**Overview of net spin moment per atom and density of states near the Fermi level in crystals of space group Cmmm**

The table below lists the net spin moment per atom and density of states near the Fermi level of 11 crystals of space group Cmmm, all calculated with PBE in SIESTA. Before these calculations, all structures had been relaxed using PBEsol.

```
crystal	net moment per atom (μB)	DOS within 0.2 eV of the Fermi level (states/eV per atom)
Fe7Pt	2.340	0.49
FeCo	2.185	0.81
Fe2CoRh	2.138	0.87
Fe2Co3Pt	1.843	0.82
TaCrO4	0.500	0.10
TaCrTe4	0.465	0.53
TaCrSe4	0.463	0.40
TaCrS4	0.443	0.38
AgRu	0.353	1.21
MgCuF4	0.167	0.51
NbRuO4	0.001	0.65
```

There is no clear trend linking the density of states near the Fermi level to the net spin moment per atom in this set. The series TaCrO4 0.500 μB, TaCrS4 0.443 μB, TaCrSe4 0.463 μB, TaCrTe4 0.465 μB changes a single element down a group, but the net spin moment per atom does not move in one direction along it.